The band gap and formation energy of crystals that contain aluminium

This table holds calculated values, not measured ones: the band gap and formation energy of 7 crystals that contain aluminium, obtained with PBE+D3(BJ) in ABINIT.

\begin{tabular}{lrr}
\hline
crystal & band gap (eV) & formation energy (eV/atom) \\
\hline
Al3B5N8 (Imm2) & 1.65 & -0.7479 \\
Al2GaB3N6 (Amm2) & 3.12 & -0.6828 \\
Al3Ga5Se8 (P3m1) & 0.98 & -0.6028 \\
Al2B2PN3 (P-6m2) & 0.83 & -0.3143 \\
AlB5P6 (P-6m2) & 0.52 & 0.3552 \\
Al2B2As3P (P-6m2) & 0.00 & 0.3993 \\
AlB5Sb6 (P-6m2) & 0.00 & 0.9848 \\
\hline
\end{tabular}

As a tendency, the formation energy falls as the band gap rises in this table. The tendency does not hold for Al2GaB3N6 and Al3B5N8. The band gap of Al2GaB3N6 is 3.12 eV and that of Al3B5N8 is 1.65 eV, but the formation energy of Al2GaB3N6, -0.6828 eV/atom, is higher than the -0.7479 eV/atom of Al3B5N8.